### Outward shift of the neighbours and defect formation energy of point defects in crystals that contain copper from calculation

Below are 9 point defects in crystals that contain copper. For each one, SevenNet calculations at the SevenNet-0 level give the outward shift of the neighbours and defect formation energy shown.

```
crystal    crystal structure                                                       defect  mean outward shift of neighbours (Å)  defect formation energy (eV)
CuPt                    R-3m                          Cu-on-Pt antisite, cell of 32 atoms                                 −0.05                         −0.05
CuPd2Sn               P4/mmm                          Sn-on-Cu antisite, cell of 32 atoms                                  0.07                          0.08
LaCu2                 P6/mmm                                 Cu vacancy, cell of 35 atoms                                  0.04                          0.32
GaCuSiSe4                I-4                                 Cu vacancy, cell of 34 atoms                                 −0.10                          0.34
Mg3CuO4                Pm-3m                                 Cu vacancy, cell of 31 atoms                                  0.18                          0.59
Al4CuAu                 I422                          Al-on-Cu antisite, cell of 24 atoms                                  0.10                          0.61
AlCu                    C2/m  Cu-on-Al antisite (next to 5 Al and 6 Cu), cell of 30 atoms                                 −0.04                          0.77
Ti2AlCuO6                 R3                    O vacancy (site 1 of 2), cell of 39 atoms                                 −0.09                          4.89
BaCuF4                Cmc2_1                                 Ba vacancy, cell of 23 atoms                                  0.16                          9.60
```

This set of crystals shows no clear link between outward shift of the neighbours and defect formation energy. The outward shift of the neighbours is largest for the Cu vacancy in Mg3CuO4, at 0.18 Å, and smallest for the Cu vacancy in GaCuSiSe4, at −0.10 Å.